The table below lists lattice parameter c and volume per atom for 8 crystals of the NiAs type, all calculated at the HSE06 level with the unnamed code.

<table>
<tr><th>crystal</th><th>c (Å)</th><th>volume per atom (Å³)</th></tr>
<tr><td>ThBi</td><td>7.879</td><td>34.66</td></tr>
<tr><td>InSn</td><td>6.339</td><td>29.05</td></tr>
<tr><td>InAu</td><td>5.631</td><td>22.56</td></tr>
<tr><td>AlAs</td><td>5.935</td><td>18.00</td></tr>
<tr><td>MgS</td><td>6.138</td><td>17.60</td></tr>
<tr><td>NiSn</td><td>5.066</td><td>16.90</td></tr>
<tr><td>AlP</td><td>5.718</td><td>15.90</td></tr>
<tr><td>HfN</td><td>5.408</td><td>11.58</td></tr>
</table>

At 34.66 Å³, the volume per atom of ThBi is the largest in the set, while HfN comes lowest with 11.58 Å³. In general, the volume per atom is larger where the lattice parameter c is larger, with some exceptions. For MgS and InAu, things go the other way: MgS leads in lattice parameter c with 6.138 Å against 5.631 Å, but its volume per atom is smaller, at 17.60 Å³ compared with 22.56 Å³.